### Volume per atom and density of crystals that contain lutetium

Listed below are the volume per atom and density of 10 crystals that contain lutetium, as calculated with PBE in VASP 6.6.1. Mean atomic masses are derived from the formulas and do not come from the calculations.

| crystal | structure | mean atomic mass (u) | volume per atom (Å³) | density (g/cm³) |
|---|---|---|---|---|
| Ca3Lu | Cu3Au type | 74 | 38.5 | 3.2 |
| Lu2Si3P | P4/mmm | 78 | 33.0 | 3.9 |
| LuY2 | cubic Laves | 118 | 33.0 | 5.9 |
| LuSc | CsCl type | 110 | 27.0 | 6.8 |
| LaLuAs2 | P4/mmm | 116 | 26.6 | 7.2 |
| LuYAs2 | P4/mmm | 103 | 24.0 | 7.2 |
| Lu4ZrO | Cmmm | 135 | 23.6 | 9.5 |
| CaLu2Pd3C3 | P6/mmm | 83 | 22.5 | 6.1 |
| LuTa2 | P6/mmm | 179 | 21.7 | 13.7 |
| Lu2AlN3 | Cmmm | 70 | 15.2 | 7.6 |

Of all entries, Ca3Lu has the largest volume per atom (38.5 Å³) and Lu2AlN3 the smallest (15.2 Å³). A higher density usually comes with a smaller volume per atom in this table, with some exceptions. One exception is LaLuAs2: its density is higher than that of CaLu2Pd3C3 (7.2 g/cm³ against 6.1 g/cm³), yet its volume per atom is larger, at 26.6 Å³ against 22.5 Å³. Because density is mean atomic mass over volume per atom, LaLuAs2 can be denser than CaLu2Pd3C3 while having the larger volume per atom. Its atoms average 116 u, whereas those of CaLu2Pd3C3 average 83 u.